## Ionisation energy, surface energy and minimum direct gap computed for films that contain aluminium

The table lists ionisation energy, surface energy and minimum direct gap for 8 films that contain aluminium, calculated with PBEsol in SIESTA.

| crystal | crystal structure | film | ionisation energy (eV) | surface energy (J/m²) | minimum direct gap (eV) |
|---|---|---|---|---|---|
| LiAlO2(001) | P4_12_12 | 9.4 Å | 6.39 | 1.9 | 3.8 |
| AlGaO3(001) | C2/m | 5.6 Å | 6.73 | 1.2 | 2.1 |
| Al5InP6(010) | Cm | 5.9 Å | 5.51 | 1.1 | 0.4 |
| AlGa4P5(11-20) | R3m | 5.8 Å | 5.40 | 1.0 | 0.5 |
| AlAs(110) | zinc blende | 12.0 Å | 5.28 | 0.9 | 1.5 |
| Al3SbAs2(100) | Imm2 | 8.3 Å | 5.12 | 0.7 | 1.3 |
| AlIn4As5(100) | I-4m2 | 6.4 Å | 4.92 | 0.7 | 0.7 |
| AlGa2In2As5(11-20) | R3m | 8.2 Å | 5.00 | 0.6 | 1.3 |

The ionisation energy and the surface energy tend to increase together across the table. The trend breaks for AlGaO3(001) and LiAlO2(001). Although the ionisation energy of AlGaO3(001) is higher, at 6.73 eV against 6.39 eV, its surface energy of 1.2 J/m² is lower than the 1.9 J/m² of LiAlO2(001). Mean ionisation energy: 5.08 eV for the 4 entries that contain arsenic, 6.01 eV for the rest.